## Density and volume per atom of crystals that contain ruthenium

The table lists the density and volume per atom of 11 crystals that contain ruthenium, which we calculate with PBE in VASP. We take the mean atomic mass from the formula, so it does not depend on the calculations.

| crystal | structure | density (g/cm³) | volume per atom (Å³) | mean atomic mass (u) |
|---|---|---|---|---|
| Al4RuGe | F-43m | 4.86 | 16.0 | 46.9 |
| CaRu7 | P6/mmm | 5.68 | 27.3 | 93.4 |
| RuB5 | F-43m | 5.86 | 7.3 | 25.9 |
| Ru2SiGe3 | P6/mmm | 7.24 | 17.1 | 74.7 |
| IrRuSi3 | P6_3mc | 8.23 | 15.2 | 75.5 |
| NaRu3 | P6/mmm | 8.41 | 16.1 | 81.5 |
| NbRu3C | Pm-3m | 10.21 | 13.3 | 81.6 |
| LiRuPb | P-6m2 | 10.37 | 16.8 | 105.1 |
| Hf2RuGe3 | P4/mmm | 11.05 | 16.9 | 112.7 |
| HgPt3Ru | P4mm | 11.85 | 24.9 | 177.4 |
| Ta5Ru | P-6m2 | 15.63 | 17.8 | 167.6 |

Of all crystals listed, CaRu7 shows the largest volume per atom, at 27.3 Å³, while RuB5 shows the smallest, at 7.3 Å³. A larger volume per atom largely goes together with a higher mean atomic mass, though not for every pair of crystals. Ru2SiGe3 departs from this trend: its volume per atom is larger than that of NbRu3C (17.1 Å³ against 13.3 Å³), yet its mean atomic mass is lower (74.7 u against 81.6 u).

Volumes from PBE usually exceed measured values slightly, so the resulting densities are slightly too low.